## Table of electron affinity, ionisation energy and minimum direct gap for films with (110) faces

The table covers 13 films with (110) faces. Its columns give the electron affinity, ionisation energy and minimum direct gap. Every value comes from a calculation with PBE+D3(BJ) in CP2K.

```json
[
  {"crystal": "GaP(110)", "crystal structure": "–", "film": "10 Å, P at the surface", "electron affinity (eV)": 4.3, "ionisation energy (eV)": 5.3, "minimum direct gap (eV)": 1.75},
  {"crystal": "KF(110)", "crystal structure": "rock salt", "film": "5.6 Å", "electron affinity (eV)": 1.1, "ionisation energy (eV)": 5.4, "minimum direct gap (eV)": 4.32},
  {"crystal": "GeSn(110)", "crystal structure": "zinc blende", "film": "6.5 Å, H-capped", "electron affinity (eV)": 3.7, "ionisation energy (eV)": 4.6, "minimum direct gap (eV)": 1.15},
  {"crystal": "SiC(110)", "crystal structure": "zinc blende", "film": "7.7 Å, H-capped", "electron affinity (eV)": 2.9, "ionisation energy (eV)": 5.1, "minimum direct gap (eV)": 2.41},
  {"crystal": "InP(110)", "crystal structure": "zinc blende", "film": "10.5 Å", "electron affinity (eV)": 4.2, "ionisation energy (eV)": 5.3, "minimum direct gap (eV)": 1.09},
  {"crystal": "RbKIBr(110)", "crystal structure": "P4/mmm", "film": "10.6 Å", "electron affinity (eV)": 1.6, "ionisation energy (eV)": 5.7, "minimum direct gap (eV)": 4.09},
  {"crystal": "LiCl(110)", "crystal structure": "rock salt", "film": "7.2 Å", "electron affinity (eV)": 1.7, "ionisation energy (eV)": 6.8, "minimum direct gap (eV)": 5.12},
  {"crystal": "Ga5As2P3(110)", "crystal structure": "–", "film": "10 Å, As at the surface", "electron affinity (eV)": 4.0, "ionisation energy (eV)": 4.8, "minimum direct gap (eV)": 1.44},
  {"crystal": "SiO2(110)", "crystal structure": "rutile", "film": "11.9 Å", "electron affinity (eV)": 4.3, "ionisation energy (eV)": 8.1, "minimum direct gap (eV)": 3.83},
  {"crystal": "ZnCdTe2(110)", "crystal structure": "I-42d", "film": "11.1 Å", "electron affinity (eV)": 3.6, "ionisation energy (eV)": 5.2, "minimum direct gap (eV)": 1.59},
  {"crystal": "AlAs(110)", "crystal structure": "zinc blende", "film": "4.1 Å", "electron affinity (eV)": 3.6, "ionisation energy (eV)": 5.5, "minimum direct gap (eV)": 2.16},
  {"crystal": "Ge(110)", "crystal structure": "diamond", "film": "16.1 Å, H-capped", "electron affinity (eV)": 3.9, "ionisation energy (eV)": 4.3, "minimum direct gap (eV)": 0.62},
  {"crystal": "CaHF(110)", "crystal structure": "half-Heusler", "film": "7.6 Å", "electron affinity (eV)": 0.7, "ionisation energy (eV)": 5.1, "minimum direct gap (eV)": 4.66}
]
```

In most pairs of crystals, the one with the larger electron affinity has the smaller minimum direct gap. SiO2(110) and GeSn(110) break the tendency. With 4.3 eV, the electron affinity of SiO2(110) is larger than the 3.7 eV of GeSn(110). Its minimum direct gap, 3.83 eV, is larger than the 1.15 eV of GeSn(110). The minimum direct gap ranges from 0.62 eV for Ge(110) to 5.12 eV for LiCl(110).